Crystals that contain tin: volume per atom, net spin moment per atom and density

For 8 crystals that contain tin, the volume per atom, net spin moment per atom and density were obtained from HSE06 calculations carried out with the unnamed plane-wave code, and the results are collected in the following table.

| crystal | structure | volume per atom (Å³) | net moment per atom (μB) | density (g/cm³) |
|---|---|---|---|---|
| Fe2IrSn | F-43m | 14.78 | 1.6 | 11.87 |
| Fe2PtSn | F-43m | 15.23 | 1.5 | 11.60 |
| Fe2RuSn | F-43m | 14.51 | 1.6 | 9.48 |
| CoRu5Sn6 | C2/m | 19.30 | 0.4 | 9.15 |
| MnRu5Sn6 | C2/m | 19.58 | 0.6 | 8.99 |
| V6AlSn | Pm-3 | 14.10 | 0.3 | 6.64 |
| VSnO2 | R-3m | 13.57 | 0.5 | 6.17 |
| VSnO4 | Cmmm | 10.81 | 0.2 | 5.98 |

As a rule, those crystals whose net spin moment per atom is larger also have a density that is higher. Not every pair follows the trend. Fe2RuSn, whose net spin moment per atom is larger than that of Fe2PtSn (1.6 μB versus 1.5 μB), has a density of 9.48 g/cm³, which is lower than the 11.60 g/cm³ found for Fe2PtSn. Splitting the table into the 3 crystals that contain iron and the remainder gives mean net spin moments per atom of 1.6 μB and 0.4 μB, respectively.